## Calculated minimum direct gaps for crystals of four elements

The table below gives the minimum direct gaps of 12 crystals of four elements, calculated with r2SCANh in VASP. The geometries used here are not relaxed with the same method as the properties. They come from an earlier relaxation with PBE. Mean atomic masses are included for reference. They are fixed by the composition and do not come from the calculations.

| crystal | minimum direct gap (eV) | mean atomic mass (u) |
|---|---|---|
| KNaTe2H2 (Pm) | 3.270 | 53.2 |
| HfTiPb2O6 (Pmm2) | 3.529 | 73.7 |
| Li2NbCo3O8 (R-3m) | 2.870 | 29.4 |
| Sr2HfTiO6 (I4/m) | 3.974 | 49.8 |
| ZrHf2TiO8 (Amm2) | 4.100 | 52.0 |
| ZrHf2TiO8 (Pmm2) | 4.845 | 52.0 |
| Rb2SrCaBr6 (P2_1/c) | 5.812 | 77.8 |
| AlIn3SbP3 (Amm2) | 1.021 | 73.3 |
| La2HfPbO6 (R-3) | 3.744 | 76.0 |
| Sr2HfPbO6 (P4/m) | 2.666 | 65.7 |
| KLiTe2H2 (Pm) | 3.251 | 50.5 |
| Sr2HfTiO6 (P4/m) | 3.915 | 49.8 |

In this table the minimum direct gap and the mean atomic mass vary without any obvious connection to one another. In terms of minimum direct gap, Rb2SrCaBr6 (5.812 eV) and AlIn3SbP3 (1.021 eV) mark the two ends of the range. Calculations of this sort leave open whether each of these crystals can be made. Some have so far existed only on paper.